## Calculated maximum gap near the Fermi level, distance to the site's neighbours and change in volume per atom of point defects in crystals that contain titanium

The table below lists the maximum gap near the Fermi level, distance to the site's neighbours and change in volume per atom of 7 point defects in crystals that contain titanium, calculated with PBE in VASP 6.6.1.

```
crystal    crystal structure                      defect  max. gap near the Fermi level (eV)  mean distance to neighbours (Å)  change in volume (%)
KNaTiF6                F-43m  Cs-doped, cell of 36 atoms                                 4.7                           3.0936                 2.563
TiHgN2                  P3m1  Si-doped, cell of 36 atoms                                 0.6                           2.5003                 4.187
TiSiO4                    C2   P-doped, cell of 36 atoms                                 1.4                           2.2453                 0.623
Mg2TiGeO6                 R3  Cu-doped, cell of 40 atoms                                 1.8                           2.1395                 0.074
SrTiO3      cubic perovskite   F-doped, cell of 40 atoms                                 1.9                           2.0925                 0.601
TiVO3                    R3c  Hf-doped, cell of 40 atoms                                 0.3                           2.0924                 1.525
HfTiGe2O8              I-4m2  Al-doped, cell of 24 atoms                                 2.7                           1.7779                -0.251
```

In terms of change in volume per atom, the extremes are Si-doped TiHgN2 (4.187 %) and Al-doped HfTiGe2O8 (-0.251 %). On the whole, the distance to the site's neighbours tends to rise with the change in volume per atom. Hf-doped TiVO3 and Cu-doped Mg2TiGeO6 go against this tendency. Hf-doped TiVO3 has the larger change in volume per atom (1.525 % against 0.074 %), yet its distance to the site's neighbours is smaller (2.0924 Å against 2.1395 Å).